Calculations with LAK in VASP 6.6.1 supplied the gap between filled and empty levels and maximum atomic spin moment shown for the 7 aluminium vacancies in this table. The geometries are taken from an earlier relaxation carried out with r2SCAN.

```
crystal      crystal structure                                      defect  gap between filled and empty levels (eV)  max. spin moment of an atom (μB)
Al5InN6                     R3  Al vacancy (site 2 of 3), cell of 23 atoms                                     0.478                             0.599
Al2GaInN4                   Pm  Al vacancy (site 2 of 2), cell of 31 atoms                                     0.460                             0.517
AlN                   wurtzite                Al vacancy, cell of 35 atoms                                     0.684                             0.478
TaNb3Al4O16               Immm  Al vacancy (site 2 of 2), cell of 23 atoms                                     0.000                             0.476
Al2GaInO6                   R3  Al vacancy (site 1 of 2), cell of 39 atoms                                     0.398                             0.469
LaAlO3                  I4/mcm                Al vacancy, cell of 39 atoms                                     0.000                             0.231
Sc2AlInN4                P-4m2                Al vacancy, cell of 31 atoms                                     0.000                             0.172
```

No crystal here exceeds the Al vacancy in Al5InN6 in maximum atomic spin moment, and none falls below the Al vacancy in Sc2AlInN4, whose value of 0.172 μB compares with 0.599 μB for the Al vacancy in Al5InN6. On the whole, the maximum atomic spin moment follows the gap between filled and empty levels. Where the gap between filled and empty levels is larger, the maximum atomic spin moment is usually larger too. Among the crystals that break the pattern are the Al vacancy in AlN and the Al vacancy in Al5InN6, where a larger gap between filled and empty levels for the Al vacancy in AlN (0.684 eV against 0.478 eV) goes with a smaller maximum atomic spin moment (0.478 μB against 0.599 μB).